For 9 crystals that contain silicon, minimum direct gaps were calculated with PBE in Elk and are tabulated below. The mean atomic mass is taken from the formula rather than computed.

```
crystal           minimum direct gap (eV)  mean atomic mass (u)
SiC (P3m1)                          2.863                    20
HfSiO4 (Cmmm)                       1.863                    45
VInSi2O8 (I-4m2)                    1.114                    29
SiGe (Pmm2)                         0.696                    50
SiGe (Pmma)                         0.605                    50
Si2Sn (C2/m)                        0.573                    58
OsSi (P2_13)                        0.551                   109
CrSi2 (P6_422)                      0.521                    36
SiSn (P3m1)                         0.197                    73
```

Crystals whose minimum direct gap is larger tend to have a lower mean atomic mass. One case against the tendency is SiGe (Pmm2) versus CrSi2: minimum direct gap 0.696 eV against 0.521 eV, but mean atomic mass 50 u against 36 u, so the mean atomic mass of SiGe (Pmm2) is higher. The largest minimum direct gap belongs to SiC (2.863 eV), the smallest to SiSn (0.197 eV).